Crystals that contain tin and their densities of states near the Fermi level

The following table gathers calculated densities of states near the Fermi level for 9 crystals that contain tin. The calculations were performed in VASP at the PBEsol level. It should be borne in mind that the mean atomic mass follows from the formula rather than from the calculations.

| crystal | structure | mean atomic mass (u) | DOS within 0.2 eV of the Fermi level (states/eV per atom) |
|---|---|---|---|
| Ge7Sn | Amm2 | 78.39 | 0.050 |
| SiGeSn | P-3m1 | 73.14 | 0.053 |
| SiGe4Sn3 | Cm | 84.34 | 0.118 |
| GeSn3C2 | P3m1 | 75.46 | 0.265 |
| GeSnSb2 | R3m | 108.72 | 0.359 |
| Ca2Sn3Pb3 | P-4m2 | 132.24 | 0.369 |
| Au3SnSb2 | Cmmm | 158.86 | 0.455 |
| AuSn2SbTe5 | P3m1 | 132.68 | 0.528 |
| CoAuSn | I4/mmm | 124.87 | 0.831 |

A higher density of states near the Fermi level tends to accompany a higher mean atomic mass in this table. Compare CoAuSn with Au3SnSb2: the density of states near the Fermi level is higher for CoAuSn (0.831 states/eV per atom, against 0.455 states/eV per atom), whereas the mean atomic mass is lower (124.87 u, against 158.86 u). Averaged over the 3 crystals that contain gold, the density of states near the Fermi level is 0.605 states/eV per atom, compared with 0.202 states/eV per atom for the others.